## Crystals of space group Amm2 that contain selenium and their bulk modulus and lattice parameter c

In this section we compare 10 crystals of space group Amm2 that contain selenium. With PET-MAD-S 1.6 in UPET 0.3.1, we calculate their bulk modulus and lattice parameter c, which the table lists.

```
crystal	bulk modulus (GPa)	c (Å)
In2Ag2Te3Se	38.5	12.73
MgCd2HgSe4	47.5	12.22
CdHg3SeS3	52.4	11.96
Mg3CdSeS3	55.9	11.55
Zn4TeSe3	56.1	11.56
Zn4In2CuAgSe8	56.7	11.67
Zn4AlGaAg2Se8	57.6	11.21
Zn4TeSeS2	62.5	11.29
CdCu3SeS3	73.7	10.86
Be3CdSeS3	77.1	10.54
```

The highest bulk modulus we find is that of Be3CdSeS3, 77.1 GPa, and the lowest bulk modulus is that of In2Ag2Te3Se, 38.5 GPa. Crystals with a higher bulk modulus tend to have a smaller lattice parameter c. The trend breaks for Zn4In2CuAgSe8 and Mg3CdSeS3. Although the bulk modulus of Zn4In2CuAgSe8 is higher (56.7 GPa, compared with 55.9 GPa for Mg3CdSeS3), the lattice parameter c of Zn4In2CuAgSe8 is larger (11.67 Å, compared with 11.55 Å).